The table lists band gap and surface energy for 15 films with (11-20) faces. All values were calculated with PBEsol in GPAW 26.7.0.

| crystal | crystal structure | film | band gap (eV) | surface energy (J/m²) |
|---|---|---|---|---|
| TiTl2F6(11-20) | P-3m1 | 11.8 Å | 3.7 | 0.159 |
| CsLuS2(11-20) | P6_3/mmc | 7.9 Å | 2.5 | 0.530 |
| Hg2AsI(11-20) | R3m | 6.8 Å | 1.6 | 0.115 |
| SnPbSeS(11-20) | P3m1 | 6.2 Å | 0.7 | 0.395 |
| InBSb2(11-20) | P3m1 | 4.0 Å | 0.6 | 0.264 |
| CsNiCl3(11-20) | P6_3/mmc | 10.6 Å | 0.4 | 0.190 |
| VInC2(11-20) | R3m | 8.5 Å | 0.2 | 1.693 |
| ScTaC2(11-20) | R-3m | 6.3 Å | 0.0 | 3.311 |
| TaWN2(11-20) | P-6m2 | 5.8 Å | 0.0 | 2.560 |
| Mn2Co2SiGe(11-20) | P-6m2 | 4.0 Å | 0.0 | 2.103 |
| NiRuSi4(11-20) | R-3m | 5.8 Å | 0.0 | 1.535 |
| Y2In(11-20) | P6_3/mmc | 10.6 Å | 0.0 | 1.044 |
| FeTe(11-20) | NiAs type | 8.0 Å | 0.0 | 0.960 |
| HfTaN2(11-20) | P-6m2 | 7.5 Å | 0.0 | 2.769 |
| Si2C(11-20) | P3m1 | 9.6 Å | 0.0 | 1.397 |

- Of all entries, ScTaC2(11-20) has the highest surface energy (3.311 J/m²) and Hg2AsI(11-20) the lowest (0.115 J/m²).
- Where the band gap is larger, the surface energy is usually lower.
- The trend is not followed by VInC2(11-20) and FeTe(11-20). The band gap of VInC2(11-20) is larger (0.2 eV, against 0.0 eV for FeTe(11-20)), while the surface energy of VInC2(11-20), at 1.693 J/m², is higher than the 0.960 J/m² of FeTe(11-20).